Using VASP 6.6.1 with PBE, the surface energy and ionisation energy were calculated for 10 films that contain sulfur, and the results are collected in the table below.

| crystal | crystal structure | film | surface energy (J/m²) | ionisation energy (eV) |
|---|---|---|---|---|
| Cd5Te4S(11-20) | R3m | 6.9 Å | 0.2 | 5.402 |
| Zn2Hg2SeS3(11-20) | P3m1 | 8.2 Å | 0.2 | 5.847 |
| Zn5TeSeS3(100) | Imm2 | 4.0 Å | 0.2 | 5.147 |
| LiMnS2(11-20) | R-3m | 7.0 Å | 0.5 | 4.757 |
| Cd4SeS3(010) | Cm | 10.6 Å | 0.3 | 5.961 |
| ZnCdHg2S4(010) | Cm | 6.2 Å | 0.3 | 5.797 |
| ZnCd3Se2S2(010) | Cm | 8.4 Å | 0.3 | 5.842 |
| LiNbS2(11-20) | P6_3/mmc | 6.7 Å | 1.4 | 4.051 |
| SrCaTeS(11-20) | R3m | 4.4 Å | 0.5 | 4.760 |
| Al2CS(11-20) | R3m | 5.2 Å | 1.3 | 4.406 |

The ionisation energy ranges from 4.051 eV for LiNbS2(11-20) up to 5.961 eV for Cd4SeS3(010). As a rough trend, the surface energy is lower for crystals whose ionisation energy is higher. Cd4SeS3(010) departs from this tendency: its ionisation energy is higher than that of Cd5Te4S(11-20) (5.961 eV against 5.402 eV), yet its surface energy is higher (0.3 J/m² against 0.2 J/m²). If the table is split, the 4 crystals that contain cadmium give a mean ionisation energy of 5.750 eV, and the remaining crystals give 4.828 eV.